This table holds calculated band gap and formation energy for 13 crystals of space group Pmm2 that contain oxygen, obtained with PBEsol in VASP. The mean atomic mass came from the formula, not from the calculations. Calculated with PBEsol, band gaps are usually somewhat smaller than in measurements.

| crystal | band gap (eV) | formation energy (eV/atom) | mean atomic mass (u) |
|---|---|---|---|
| ZrHfPb2O6 | 2.2 | -2.607 | 78 |
| SrZr2PbO6 | 3.4 | -2.971 | 57 |
| MoTe3O12 | 0.0 | -1.080 | 42 |
| Zn2Cd2GeSnO8 | 0.6 | -1.465 | 48 |
| K2TiCoO4 | 0.0 | -1.802 | 31 |
| BC2O | 0.0 | -0.231 | 13 |
| ZrSnO4 | 2.1 | -2.612 | 46 |
| LaNbPb2S3O3 | 1.6 | -1.618 | 79 |
| Cr3MoO12 | 0.0 | -1.629 | 28 |
| W3TeO12 | 1.4 | -1.861 | 54 |
| MgZr2PbO6 | 2.7 | -2.696 | 51 |
| LaTaPb2O6 | 1.8 | -2.299 | 83 |
| CaZr2PbO6 | 3.3 | -2.932 | 53 |

Crystals with a higher formation energy mostly had a smaller band gap. A counterexample was Zn2Cd2GeSnO8 compared with K2TiCoO4. Its formation energy of -1.465 eV/atom exceeded the -1.802 eV/atom of K2TiCoO4, but its band gap of 0.6 eV was larger than the 0.0 eV of K2TiCoO4.